### Formation energy, density and mean nearest-neighbour distance for crystals of three elements

This page collects calculated formation energy, density and mean nearest-neighbour distance for 10 crystals of three elements. The calculations used LDA as implemented in SIESTA 5.4.2.

| crystal | structure | formation energy (eV/atom) | density (g/cm³) | mean nearest-neighbour distance (Å) |
|---|---|---|---|---|
| Au3PtIr2 | P4mm | 0.08 | 20.94 | 2.71 |
| Zr2Hf3N5 | I4/mmm | −2.41 | 11.54 | 2.23 |
| In2Ni2Au | P3m1 | −0.12 | 11.12 | 2.54 |
| Al5Cu2Ag5 | P3m1 | −0.02 | 7.39 | 2.69 |
| MgPb2S3 | P-3m1 | −0.96 | 6.52 | 2.81 |
| In3SbAs2 | Cm | −0.17 | 5.73 | 2.65 |
| NbSe2F | Amm2 | −1.19 | 4.42 | 2.24 |
| Sc2Ge2S5 | P-3m1 | −1.33 | 3.72 | 2.56 |
| Si7GeC6 | R3m | −0.10 | 3.45 | 1.92 |
| Sr2IBr3 | P-6m2 | −2.19 | 3.34 | 2.92 |

The formation energy and the mean nearest-neighbour distance show no clear relation in this table. The largest mean nearest-neighbour distance in the table belongs to Sr2IBr3 (2.92 Å), the smallest to Si7GeC6 (1.92 Å).